Calculated minimum direct gap and electron affinity of films with (001) faces

Using GPAW at the HSE06@PBE level, the minimum direct gap and electron affinity were obtained for 8 films with (001) faces. They are listed below. The crystal structures had previously been relaxed with r2SCAN.

```
crystal,crystal structure,film,minimum direct gap (eV),electron affinity (eV)
RbCl(001),rock salt,16.7 Å,6.03,1.00
MgSiO3(001),C2/c,7.4 Å,5.13,2.30
NaH(001),rock salt,11.9 Å,4.88,0.80
HfSnO4(001),P2_1/m,13.6 Å,3.85,4.03
AgCl(001),–,"11 Å, Ag at the surface",3.77,4.14
Si(001),diamond,"6.8 Å, H-capped",2.41,3.30
In2O3(001),C2/m,19.8 Å,2.35,5.48
RuSe2(001),Pa-3,12.0 Å,1.39,4.24
```

The electron affinity tends to fall as the minimum direct gap rises. RbCl(001) and NaH(001) go against this: RbCl(001) has the larger minimum direct gap (6.03 eV against 4.88 eV), yet its electron affinity is larger (1.00 eV against 0.80 eV). Of all the entries, RbCl(001) has the largest minimum direct gap, at 6.03 eV. The smallest is that of RuSe2(001), at 1.39 eV.